# Calculated energy above the bulk and mean nearest-neighbour distance of sheets that contain tin

Listed below are 10 sheets that contain tin with their energy above the bulk and mean nearest-neighbour distance, as obtained from PBE+D3 calculations in CP2K.

| crystal | form | energy above the bulk (J/m²) | mean nearest-neighbour distance (Å) |
|---|---|---|---|
| SnO | 4 layers | 0.44 | 2.27 |
| SnSe2 | single layer | 0.32 | 2.75 |
| BaSnF4 | 2 layers | 0.21 | 2.37 |
| SnS2 | 2 layers | 0.34 | 2.61 |
| ZnSn2O3 | 2 layers | 0.17 | 2.11 |
| Sn4SeS7 | single layer | 0.31 | 2.62 |
| ZnSn3O4 | single layer | 0.36 | 2.13 |
| ZnSnBr6 | 2 layers | 0.21 | 2.65 |
| Sn2Se3S | 3 layers | 0.35 | 2.70 |
| SnSeS | 2 layers | 0.33 | 2.67 |

The energy above the bulk and the mean nearest-neighbour distance appear to be unrelated for the crystals listed here. When the table is divided into the 3 crystals that contain zinc and the rest, mean values of the energy above the bulk of 0.25 J/m² and 0.33 J/m² are found. At the upper end of the range of energy above the bulk lies SnO with 0.44 J/m². At the lower end lies ZnSn2O3 with 0.17 J/m².